This table brings together 9 crystals of space group Cc that contain nitrogen and reports their volume per atom and lattice parameter c, which we compute with PBE in Quantum ESPRESSO. The mean atomic mass does not come from the calculations but follows directly from the formula. PBE usually gives volumes slightly larger than measured, and so densities slightly too low.

```
crystal   mean atomic mass (u)  volume per atom (Å³)  c (Å)
YAlGaN3                   37.9                  13.1   5.22
MgMnZnN3                  31.1                  11.8   5.18
Hf2SiN4                   63.0                  11.9   5.76
Ga3P2N                    47.5                  17.3   6.30
SiGeN2O                   28.9                  13.2   5.03
ZrSiN2O                   32.7                  15.6   5.38
AlGaInN3                  42.3                  12.6   5.33
Zr2SiN4                   38.1                  12.1   5.80
HfGeN2O                   59.0                  17.6   5.47
```

Ga3P2N has the largest lattice parameter c in the table, 6.30 Å, and SiGeN2O the smallest, 5.03 Å. The mean atomic mass and the lattice parameter c mostly rise together in this table. Hf2SiN4 and Ga3P2N run against this trend: Hf2SiN4 has the higher mean atomic mass (63.0 u against 47.5 u), yet its lattice parameter c is smaller, 5.76 Å against 6.30 Å.